Elastic constant C12, longitudinal speed of sound, density and Young's modulus of crystals of three elements: calculated values

I calculated the elastic constant C12, longitudinal speed of sound, density and Young's modulus of 10 crystals of three elements with PET-MAD-S 1.6, using UPET 0.3.1, and the values are collected below.

| crystal | structure | C12 (GPa) | longitudinal speed of sound (km/s) | density (g/cm³) | Young's modulus (GPa) |
|---|---|---|---|---|---|
| TaNbC | P31m | 175.44 | 5.8 | 11.41 | 276.7 |
| ZrSiO | P4/nmm | 112.34 | 7.5 | 5.64 | 283.4 |
| CaWSe4 | I4_1/a | 28.90 | 3.2 | 5.44 | 37.4 |
| Al2CuAu | P3m1 | 75.80 | 4.2 | 8.57 | 92.9 |
| Na2AuSn | F-43m | 36.67 | 3.1 | 7.12 | 50.0 |
| Ag2BrF | R-3m | 59.09 | 3.1 | 6.97 | 30.6 |
| ScAl8Cu4 | I4/mmm | 73.17 | 6.2 | 4.53 | 141.1 |
| Mg3GaN | Pm-3m | 51.98 | 6.4 | 3.36 | 120.6 |
| YSc2P3 | P4/mmm | 67.90 | 7.0 | 3.70 | 164.9 |
| TiSiC2 | P-4m2 | 71.16 | 9.2 | 3.55 | 214.8 |

Broadly, the Young's modulus rises with the elastic constant C12 across the table, though not in every case. Al2CuAu and YSc2P3 go against this. Al2CuAu has the higher elastic constant C12 of the two (75.80 GPa against 67.90 GPa), but its Young's modulus of 92.9 GPa is lower than the 164.9 GPa of YSc2P3. The elastic constant C12 ranges from 28.90 GPa for CaWSe4 to 175.44 GPa for TaNbC.